In this example, SIESTA and BLYP were used to calculate the density of states near the Fermi level and degree of spin polarisation near the Fermi level for 13 crystals of four elements, and the results are collected in the table below. These calculations start from structures that had already been relaxed with PBEsol.

```
crystal             DOS within 0.2 eV of the Fermi level (states/eV per atom)  degree of spin polarisation (%)
FeCo2NiB2 (Fmm2)                                                         1.00                            48.47
NbVCo3Cu3 (P-4m2)                                                        0.99                            42.42
Cd2Co3Ni3N2 (Pmmm)                                                       0.83                            38.16
MnCoNiPd (Pmm2)                                                          0.80                            48.82
FeCoNiPd (Pmmm)                                                          0.71                            63.18
Ca2CdNiO6 (P4/mmm)                                                       0.65                            63.10
Zr2VRu3Si3 (Amm2)                                                        0.61                            18.65
Ca3VAs2C (P-6m2)                                                         0.57                            17.37
CaY2CrO6 (R-3)                                                           0.56                           100.00
BaSrRu2O6 (Fm-3m)                                                        0.50                             2.14
CaZrFe2O6 (R32)                                                          0.49                            70.73
SrCaRu2O6 (Fm-3m)                                                        0.46                             4.42
ScGaCuO4 (R3m)                                                           0.44                            67.52
```

Comparing density of states near the Fermi level and degree of spin polarisation near the Fermi level in this table, no clear relation between the two appears. If we average separately, the 3 crystals that contain ruthenium reach a mean degree of spin polarisation near the Fermi level of 8.40 %, and the rest reach 55.98 %.